**Crystals that contain aluminium: minimum direct gap, effective electron mass and effective hole mass**

For 9 crystals that contain aluminium, the minimum direct gap, effective electron mass and effective hole mass were calculated with PBE, using CP2K 2026.2, and the results are collected in the table. Structural relaxation was not part of these runs. It had been done before, with PBEsol. Mean atomic masses were worked out from the formulas and do not depend on the method of calculation.

| crystal | structure | minimum direct gap (eV) | electron mass (mₑ) | hole mass (mₑ) | mean atomic mass (u) |
|---|---|---|---|---|---|
| BaHfAl2O6 | I-42m | 3.5 | 1.6 | 1.0 | 46.6 |
| LaScAl2O6 | I-42m | 3.1 | 1.2 | 1.0 | 33.4 |
| ZrAl2PbO6 | I-42m | 2.9 | 0.9 | 0.8 | 44.8 |
| AlGaB2N4 | P3m1 | 3.0 | 0.7 | 1.1 | 21.8 |
| Al3BiO6 | Pm | 0.9 | 0.7 | 1.0 | 38.6 |
| Y2Al2Ga3N7 | R3m | 1.3 | 0.4 | 0.7 | 38.5 |
| Al5Sb2P3 | I-4m2 | 0.9 | 0.3 | 0.3 | 47.1 |
| InAlN2 | R3m | 0.9 | 0.1 | 0.3 | 42.5 |
| Al2Se3 | R-3c | 1.3 | 0.1 | 0.5 | 58.2 |

Averaged over the 4 crystals that contain oxygen, the effective electron mass is 1.1 mₑ, and over the remaining ones it is 0.3 mₑ. As a rule, where the effective electron mass is larger, the minimum direct gap is larger too. Al3BiO6 and Al2Se3 go against this tendency: Al3BiO6 has the larger effective electron mass (0.7 mₑ against 0.1 mₑ), yet its minimum direct gap is smaller, 0.9 eV against 1.3 eV.